Below are the formation energy and lattice parameter a of 6 crystals with the half-Heusler structure that contain silicon. They were calculated with AM05. The program was VASP. The mean atomic mass is fixed by the composition. It was not calculated.

\begin{tabular}{lrrr}
\hline
crystal & formation energy (eV/atom) & mean atomic mass (u) & a (Å) \\
\hline
HfNiSi & -0.8519 & 88.42 & 5.7137 \\
ScAuSi & -0.7034 & 90.00 & 6.1125 \\
NbNiSi & -0.4119 & 59.89 & 5.6175 \\
TaNiSi & -0.3778 & 89.24 & 5.6015 \\
VNiSi & -0.3562 & 45.91 & 5.4151 \\
NiMoSi & -0.0054 & 60.91 & 5.5273 \\
\hline
\end{tabular}

- Where the lattice parameter a is larger, the formation energy is usually lower.
- ScAuSi and HfNiSi go against this tendency. The lattice parameter a of ScAuSi is larger, at 6.1125 Å against 5.7137 Å. Yet its formation energy is higher, at -0.7034 eV/atom against -0.8519 eV/atom.
- Take VNiSi 5.4151 Å, NbNiSi 5.6175 Å, TaNiSi 5.6015 Å. These crystals differ in one element only, which moves down its group. The lattice parameter a does not change in one direction throughout.